# Computed maximum gap near the Fermi level and maximum atomic spin moment of point defects in crystals that contain silicon

For 7 point defects in crystals that contain silicon, I calculated the maximum gap near the Fermi level and maximum atomic spin moment with LDA, using GPAW 26.7.0. The values are collected below.

```
crystal    crystal structure                                      defect  max. gap near the Fermi level (eV)  max. spin moment of an atom (μB)
TaAlSi2O8              I-4m2  Si vacancy (site 2 of 2), cell of 23 atoms                                 2.8                             0.639
In2Si2O7                C2/m                                     7.14% N                                 1.7                             0.255
Si3N4                   P31c                   C-doped, cell of 28 atoms                                 3.4                             0.226
MgZnSi2O6                 R3                  Sb-doped, cell of 40 atoms                                 2.7                             0.209
MgSiN2                Pna2_1                   C-doped, cell of 32 atoms                                 3.4                             0.193
Mg2SiSnN4                I-4  Mg vacancy (site 2 of 2), cell of 31 atoms                                 1.7                             0.160
Si9Ge3N16                 P1  N vacancy (site 8 of 16), cell of 27 atoms                                 2.1                             0.156
```

I see no clear relation between the maximum gap near the Fermi level and the maximum atomic spin moment in this table.